# Point defects in crystals that contain sulfur: change in volume per atom and substitution energy

For 17 point defects in crystals that contain sulfur, the table gives the change in volume per atom and substitution energy as calculated with PBE in VASP.

```
crystal    crystal structure                                                               defect  change in volume (%)  substitution energy (eV)
Li8S3O                 Pm-3m                                            P-doped, cell of 48 atoms                  4.22                      4.17
NaYS2                   R-3m                                           Mg-doped, cell of 28 atoms                 -1.52                      3.91
Li2S            antifluorite                                           Cd-doped, cell of 48 atoms                  3.06                      3.38
ZnS                 wurtzite                                           As-doped, cell of 36 atoms                  0.88                      2.54
Cd2SeS                  P3m1                                            P-doped, cell of 36 atoms                 -0.01                      2.17
MgZn2SeS2               P3m1  P-doped, +1.5% biaxial strain in the (0001) plane, cell of 24 atoms                 -0.01                      1.98
Lu2CdS4               spinel                                           Ag-doped, cell of 28 atoms                 -0.55                      1.91
Sn2SeS3                 R-3m                                           As-doped, cell of 24 atoms                  0.77                      1.64
Hf2Si2SeS               P4mm                                           Cl-doped, cell of 24 atoms                  1.55                      0.87
NiS                rock salt                                           Bi-doped, cell of 28 atoms                  6.51                      0.84
PdS2                    Pa-3                                           Te-doped, cell of 24 atoms                  2.86                      0.27
CuAgS                   Cmcm                                           Ni-doped, cell of 24 atoms                 -0.67                      0.16
In2Ni3S2                R-3m                                           Cd-doped, cell of 28 atoms                 -0.05                      0.14
AgBiS                   Pnma                                           Se-doped, cell of 24 atoms                  1.08                     -0.08
CuS2                    Pa-3                                           Ni-doped, cell of 24 atoms                 -1.11                     -0.59
Sn2TeS3                 Ima2                                           Cl-doped, cell of 24 atoms                  1.69                     -0.77
TiSnS4                  Imma                                           Zr-doped, cell of 36 atoms                 -0.26                     -3.69
```

The largest change in volume per atom belongs to Bi-doped NiS (6.51 %), the smallest change in volume per atom to Mg-doped NaYS2 (-1.52 %). Between the change in volume per atom and the substitution energy there is no clear relation in this data.